For 9 crystals that contain gallium, the formation energy and volume per atom were calculated with PBE using Quantum ESPRESSO, and the results are given in the following table.

```json
[
  {"crystal": "Ga3InSb4", "structure": "P3m1", "formation energy (eV/atom)": -0.13, "volume per atom (Å³)": 31.59},
  {"crystal": "GaIn2Sb2P", "structure": "I-4m2", "formation energy (eV/atom)": -0.14, "volume per atom (Å³)": 30.76},
  {"crystal": "Al3Ga3SbAs5", "structure": "P3m1", "formation energy (eV/atom)": -0.34, "volume per atom (Å³)": 24.73},
  {"crystal": "GaAuAsP", "structure": "R3m", "formation energy (eV/atom)": -0.07, "volume per atom (Å³)": 22.59},
  {"crystal": "Al2Ga2InP5", "structure": "Cm", "formation energy (eV/atom)": -0.46, "volume per atom (Å³)": 21.82},
  {"crystal": "Sr6AlGaN6", "structure": "P-6", "formation energy (eV/atom)": -0.72, "volume per atom (Å³)": 19.49},
  {"crystal": "AlGaPN", "structure": "R3m", "formation energy (eV/atom)": -0.38, "volume per atom (Å³)": 15.95},
  {"crystal": "Sc3GaIn2N6", "structure": "P31m", "formation energy (eV/atom)": -0.87, "volume per atom (Å³)": 14.45},
  {"crystal": "LuAlGa2O6", "structure": "Cm", "formation energy (eV/atom)": -2.53, "volume per atom (Å³)": 11.67}
]
```

The largest volume per atom in the table was that of Ga3InSb4 (31.59 Å³), and the smallest was that of LuAlGa2O6 (11.67 Å³). Crystals with a larger volume per atom tended to have a higher formation energy as well. This tendency did not hold for GaIn2Sb2P and GaAuAsP. Although GaIn2Sb2P had the larger volume per atom (30.76 Å³ against 22.59 Å³), its formation energy of −0.14 eV/atom was lower than the −0.07 eV/atom of GaAuAsP. Averaged over the 3 crystals that contain antimony, the volume per atom was 29.03 Å³, and over the remaining ones 17.66 Å³.

Not all of these crystals were necessarily accessible in practice. The calculations did not address this, and some structures were purely hypothetical.